Values of minimum direct gap and electron affinity in films with (010) faces that contain arsenic

Below are 11 films with (010) faces that contain arsenic with their minimum direct gap and electron affinity, each calculated with PBEsol using GPAW. Before these calculations, a relaxation with r2SCAN fixed the crystal structures.

| crystal | crystal structure | film | minimum direct gap (eV) | electron affinity (eV) |
|---|---|---|---|---|
| AlIn2Sb2As(010) | Imm2 | 19.8 Å | 0.3 | 4.309 |
| Ga2In2SbAs3(010) | Cm | 6.3 Å | 0.5 | 4.564 |
| Al2GaAsP2(010) | Imm2 | 5.9 Å | 0.5 | 5.021 |
| Al2GaSb2As(010) | Imm2 | 12.7 Å | 0.7 | 4.156 |
| AlIn2As3(010) | Imm2 | 18.9 Å | 0.7 | 4.152 |
| Al2InBi2As(010) | Cm | 8.9 Å | 0.9 | 3.649 |
| Ga3In2As5(010) | Cm | 8.2 Å | 1.1 | 3.822 |
| Al2Ga2AsP3(010) | Cm | 9.8 Å | 1.2 | 4.429 |
| Ga4Sb3As(010) | Cm | 4.3 Å | 1.5 | 3.675 |
| AlGa3As3P(010) | Cm | 7.9 Å | 1.5 | 4.016 |
| GaIn2SbAs2(010) | Cm | 4.3 Å | 1.6 | 3.572 |

The table shows a tendency for the minimum direct gap to be smaller when the electron affinity is larger. Against the trend, the minimum direct gap of Al2Ga2AsP3(010) is larger than that of AlIn2As3(010), 1.2 eV against 0.7 eV, although its electron affinity is larger, 4.429 eV against 4.152 eV. A similar electron affinity does not mean a similar minimum direct gap: Al2InBi2As(010) has 3.649 eV and 0.9 eV, Ga4Sb3As(010) has 3.675 eV and 1.5 eV. At 5.021 eV, the electron affinity of Al2GaAsP2(010) is the largest in the table. The smallest electron affinity belongs to GaIn2SbAs2(010), with 3.572 eV.